# Computed values of band gaps for crystals that contain magnesium

The table lists the band gaps of 18 crystals that contain magnesium, calculated with PBE in CP2K. The structures entering these calculations are those obtained earlier by relaxation with PBEsol. The mean atomic mass requires no calculation of the crystal. It follows from the formula alone.

| crystal | mean atomic mass (u) | band gap (eV) |
|---|---|---|
| MgCdAg2 (P4/mmm) | 88 | 0.0 |
| Mg4HfGeO8 (P3m1) | 34 | 3.5 |
| Mg4Ga2O7 (P6_3/mmc) | 27 | 2.5 |
| Mg6TeS5 (P3m1) | 36 | 0.9 |
| MgZnSe2 (P3m1) | 62 | 1.6 |
| MgZn4O5 (I-4m2) | 37 | 1.1 |
| ScAlMgO4 (R3m) | 23 | 4.4 |
| SrMgTi2O6 (P4mm) | 30 | 2.2 |
| MgCoF4 (Cmmm) | 27 | 0.8 |
| MgCdSn2O6 (Pmn2_1) | 47 | 1.5 |
| MgCdC12 (P6/mmm) | 20 | 0.0 |
| Mg2Zn3O5 (R3m) | 32 | 1.2 |
| Mg3SeS2 (R3) | 36 | 2.9 |
| MgZn4O5 (P3m1) | 37 | 1.0 |
| Mg3Ge (P6_3/m) | 36 | 0.0 |
| MgNb2O6 (P2/c) | 34 | 0.7 |
| LiMg14Ga (Amm2) | 26 | 0.0 |
| Sr2Mg5Pt5 (Amm2) | 106 | 0.0 |

Averaged over the 9 crystals that contain oxygen, the band gap is 2.0 eV. Over the remaining crystals it is 0.7 eV. Knowing the mean atomic mass of a crystal here says little about its band gap. Some of these crystals exist only on paper, and calculations of this kind do not reveal which of them can be made.